# Density of states near the Fermi level, mean nearest-neighbour distance and band gap in a set of crystals that contain potassium

The following table contains calculated values: the density of states near the Fermi level, mean nearest-neighbour distance and band gap of 10 crystals that contain potassium, obtained with r2SCAN in VASP.

```
crystal          structure  DOS within 0.2 eV of the Fermi level (states/eV per atom)  mean nearest-neighbour distance (Å)  band gap (eV)
KAu5                P6/mmm                                                        0.2                               2.8834           0.00
K2AuPCl6             Fm-3m                                                        0.1                               2.6666           0.00
KYNb2O6              I-42m                                                        0.4                               2.1249           0.00
KS               rock salt                                                        3.6                               3.1999           0.00
KTaSe3    cubic perovskite                                                        0.4                               2.7527           0.00
KLaRu2O6            P4/mmm                                                        0.2                               2.1170           0.00
KCaNbWO6             F-43m                                                        0.2                               2.1347           0.00
KO2                 I4/mmm                                                        1.6                               1.7675           0.00
K2SnPbH6            P4/mmm                                                        0.1                               2.3479           0.00
K2LiF6               P-62m                                                        1.7                               2.1978           0.00
```

The largest mean nearest-neighbour distance is found for KS and the smallest for KO2. For this set, the mean nearest-neighbour distance and the density of states near the Fermi level appear to be unrelated.